### Crystals that contain tungsten: densities

The table below lists densities for 12 crystals that contain tungsten, calculated with PBE+D3(BJ) in VASP 6.6.1. Mean atomic mass comes from the formula alone, not from the calculations.

| crystal | density (g/cm³) | mean atomic mass (u) |
|---|---|---|
| WSe2 (Pmn2_1) | 9.258 | 114 |
| W4Se5S3 (Pm) | 8.971 | 102 |
| WMoTe2Se2 (P2_1/m) | 8.403 | 115 |
| NbW2MoS8 (Imm2) | 6.401 | 68 |
| WMo3O8 (P-6m2) | 7.247 | 50 |
| WMoTeSe3 (C2/m) | 8.523 | 107 |
| W3TeS5 (Cm) | 8.254 | 93 |
| Re2W2Se3S5 (P3m1) | 8.774 | 95 |
| W2SnS6 (P3m1) | 6.667 | 75 |
| TaWS4 (P-3m1) | 7.536 | 82 |
| W4Te3Se5 (Cm) | 9.741 | 126 |
| NbReW2S8 (P3m1) | 7.117 | 75 |

As a rule, mean atomic mass and density go up together here: a higher mean atomic mass mostly comes with a higher density. WMoTe2Se2 and W4Se5S3 do not fit the tendency. The mean atomic mass of WMoTe2Se2 is higher (115 u against 102 u), while its density is lower (8.403 g/cm³ against 8.971 g/cm³). Why is WMoTe2Se2 less dense than W4Se5S3 with heavier atoms? The volume per atom is 22.821 Å³ for WMoTe2Se2 and 18.918 Å³ for W4Se5S3, and density is mean atomic mass over that volume. The volume term wins. W2SnS6 and WMo3O8 are another exception: W2SnS6 has the higher mean atomic mass (75 u against 50 u), yet its density is lower (6.667 g/cm³ against 7.247 g/cm³). W2SnS6 has the heavier atoms but is still less dense than WMo3O8, because its atoms take up more room: 18.785 Å³ per atom against 11.451 Å³. Density is mean atomic mass over volume per atom, and the volume difference outweighs the mass difference.